Calculated change in volume per atom and substitution energy for 9 point defects in crystals that contain iridium are given in the table. The calculations used r2SCAN as implemented in VASP.

\begin{tabular}{lrrrr}
\hline
crystal & crystal structure & defect & change in volume (\%) & substitution energy (eV) \\
\hline
HfIr3 & Cu3Au type & Mn-doped, cell of 32 atoms & -1.38 & 3.86 \\
YIr2Si2 & P4/nmm & Ta-doped, cell of 30 atoms & -1.49 & 3.14 \\
IrO2 & Pa-3 & N-doped, cell of 24 atoms & -0.14 & 1.94 \\
Hf4CoIr3Sb4 & P-43m & Te-doped, cell of 24 atoms & 0.33 & 1.43 \\
IrRu5 & R32 & Pt-doped, cell of 24 atoms & 0.28 & 0.31 \\
LaIrSi3 & I4mm & As-doped, cell of 25 atoms & 0.94 & -0.19 \\
BaIr2B2 & I4/mmm & Cl-doped, cell of 25 atoms & 4.27 & -0.23 \\
Ir3W & P6\_3/mmc & Ta-doped, cell of 24 atoms & 0.40 & -1.57 \\
Ir & fcc & Mo-doped, cell of 27 atoms & 0.19 & -1.61 \\
\hline
\end{tabular}

There is a general tendency for the change in volume per atom to be smaller in crystals whose substitution energy is higher, with some departures. An exception is As-doped LaIrSi3: its substitution energy (-0.19 eV) is higher than that of Mo-doped Ir (-1.61 eV), yet its change in volume per atom (0.94 %) is larger than that of Mo-doped Ir (0.19 %).